Results for crystals that contain silicon: volume per atom and density

This table holds calculated volume per atom and density for 16 crystals that contain silicon. The calculations used SevenNet-l3i5 and were run in SevenNet. Mean atomic masses are given from the formula and are not calculation results.

```
crystal              volume per atom (Å³)  mean atomic mass (u)  density (g/cm³)
Zn3Si2GeP6 (P31m)                    20.0                  42.6              3.5
HfSiGe2O8 (P3)                       20.0                  40.0              3.3
SiGe2PbO8 (P3)                       19.6                  42.4              3.6
Zr3Cu4Si2 (P-62m)                    15.6                  64.9              6.9
NiPt3Si3Ge (Pm)                      15.0                 100.1             11.1
Si2SnO6 (C2)                         14.8                  30.1              3.4
Ti2NiPtSi2 (P2_1/m)                  14.1                  67.6              8.0
Ti3MoSi8 (C222)                      14.1                  38.7              4.6
Hf4SiGeN8 (C2/m)                     12.0                  66.2              9.1
TaNb2Si9C12 (P31m)                   11.3                  31.8              4.7
Si2GeN4 (P2_1/m)                     11.3                  26.4              3.9
CrFeCo6Si8 (R3)                      11.1                  42.9              6.4
SnSiO4 (Pmn2_1)                      10.2                  35.1              5.7
HfSi3O8 (C222)                       10.1                  32.6              5.4
Si3C5 (P-43m)                         9.4                  18.0              3.2
HfSi3O8 (C2/m)                        9.1                  32.6              6.0
```

A higher mean atomic mass tends to go with a higher density. This is a tendency, not a strict rule. The tendency does not hold for Zn3Si2GeP6 and HfSi3O8 (C2/m). Here Zn3Si2GeP6 has the higher mean atomic mass, 42.6 u against 32.6 u, but a lower density, 3.5 g/cm³ against 6.0 g/cm³. Density equals mean atomic mass over volume per atom. For Zn3Si2GeP6 the mass is larger, but the volume per atom is also larger: 20.0 Å³ compared with 9.1 Å³ for HfSi3O8 (C2/m). The volume wins, so Zn3Si2GeP6 is less dense. Of all crystals listed, NiPt3Si3Ge has the highest density (11.1 g/cm³) and Si3C5 the lowest (3.2 g/cm³).